We calculated the band gap, density and mean nearest-neighbour distance of 6 crystals of the NiAs type with r2SCAN+D3(BJ) as implemented in the unnamed code, and the values are collected in the table.

| crystal | band gap (eV) | density (g/cm³) | mean nearest-neighbour distance (Å) |
|---|---|---|---|
| NbN | 0.000 | 8.422 | 2.202 |
| SiC | 0.000 | 4.061 | 2.016 |
| ZnS | 0.806 | 5.019 | 2.526 |
| BaO | 2.906 | 6.272 | 2.731 |
| SrO | 3.544 | 5.152 | 2.559 |
| MgS | 4.100 | 2.697 | 2.589 |

Of the crystals in the table, BaO had the largest mean nearest-neighbour distance (2.731 Å) and SiC the smallest mean nearest-neighbour distance (2.016 Å). When the crystals were compared pairwise, the one with the larger band gap usually also had the larger mean nearest-neighbour distance. Compared with BaO, SrO had a larger band gap (3.544 eV against 2.906 eV) but a smaller mean nearest-neighbour distance (2.559 Å against 2.731 Å), contrary to the trend.